Calculated band gaps of crystals of space group Pmn2_1

Here are the band gaps I calculated for 13 crystals of space group Pmn2_1, using G0W0@PBE as implemented in VASP 6.6.1. I should add that the structures used here had already been relaxed with PBEsol. The column with the mean atomic mass needs no calculation, as it is fixed by the formula.

| crystal | band gap (eV) | mean atomic mass (u) |
|---|---|---|
| SnSiO4 | 4.0 | 35.1 |
| FePI | 0.7 | 71.2 |
| ZnBeO2 | 4.3 | 26.6 |
| GaInAsP | 0.9 | 72.6 |
| RuSO | 2.0 | 49.7 |
| GaHO2 | 5.5 | 25.7 |
| In2SeS | 1.2 | 85.2 |
| AlHO2 | 8.9 | 15.0 |
| Al2SeS | 2.7 | 41.2 |
| Ga2SeS | 2.5 | 62.6 |
| FeAsCl | 0.4 | 55.4 |
| FeTeSe | 0.6 | 87.5 |
| OsSnSe | 0.9 | 129.3 |

The mean atomic mass and the band gap broadly run against each other here, so that a higher mean atomic mass usually comes with a smaller band gap. In2SeS and FeAsCl go against the trend. With a mean atomic mass of 85.2 u, In2SeS lies above FeAsCl at 55.4 u, while its band gap is larger, at 1.2 eV against 0.4 eV.